The table below lists volume per atom and formation energy for 9 crystals of space group Cm, calculated with SevenNet-0 in SevenNet. Note on the mass column: it is determined by the formula and involves no calculation.

| crystal | volume per atom (Å³) | formation energy (eV/atom) | mean atomic mass (u) |
|---|---|---|---|
| Cd5Se2S3 | 27.7 | −0.6335 | 81.62 |
| In5Ag4Au3 | 21.1 | −0.0891 | 133.04 |
| AlGaW2S8 | 20.1 | −0.5846 | 60.07 |
| YSc4In2N7 | 12.4 | −1.2822 | 42.60 |
| Sc2Al2SiO8 | 11.2 | −3.0308 | 23.07 |
| Al6SbAs4P | 24.0 | −0.4546 | 51.19 |
| Ga8SbP7 | 21.7 | −0.3697 | 56.02 |
| Al3Ga3Sb2As4 | 25.6 | −0.3337 | 69.44 |
| SiGeSn | 26.2 | 0.0753 | 73.14 |

The volume per atom of Cd5Se2S3 is the largest in the set (27.7 Å³), and that of Sc2Al2SiO8 is the smallest (11.2 Å³). Crystals with a higher mean atomic mass tend to have a larger volume per atom as well, though not without exceptions. The tendency breaks for In5Ag4Au3 and Al3Ga3Sb2As4. Although the mean atomic mass of In5Ag4Au3 (133.04 u) is higher than that of Al3Ga3Sb2As4 (69.44 u), the volume per atom of In5Ag4Au3 (21.1 Å³) is smaller than that of Al3Ga3Sb2As4 (25.6 Å³).